Calculated lattice parameter c and formation energy of crystals of space group P422 that contain germanium

Using PBEsol in VASP, we calculate the lattice parameter c and formation energy for each of 6 crystals of space group P422 that contain germanium. The table shows the values.

```json
[
  {"crystal": "WGeTe8", "c (Å)": 7.49, "formation energy (eV/atom)": 0.107},
  {"crystal": "Hf8Al3Ge", "c (Å)": 5.23, "formation energy (eV/atom)": -0.380},
  {"crystal": "Hf8AlGe3", "c (Å)": 5.24, "formation energy (eV/atom)": -0.618},
  {"crystal": "ZrHfGe2S8", "c (Å)": 5.59, "formation energy (eV/atom)": -0.858},
  {"crystal": "ZrHfGe2O8", "c (Å)": 4.69, "formation energy (eV/atom)": -2.684},
  {"crystal": "HfTi2GeO8", "c (Å)": 4.82, "formation energy (eV/atom)": -2.707}
]
```

Sorting the rows by formation energy shows that the lattice parameter c mostly grows along with it, so a higher formation energy tends to mean a larger lattice parameter c. Hf8Al3Ge and ZrHfGe2S8 go against this tendency. The formation energy of Hf8Al3Ge is higher (−0.380 eV/atom against −0.858 eV/atom), yet its lattice parameter c is smaller (5.23 Å against 5.59 Å). The lattice parameter c ranges from 4.69 Å for ZrHfGe2O8 to 7.49 Å for WGeTe8.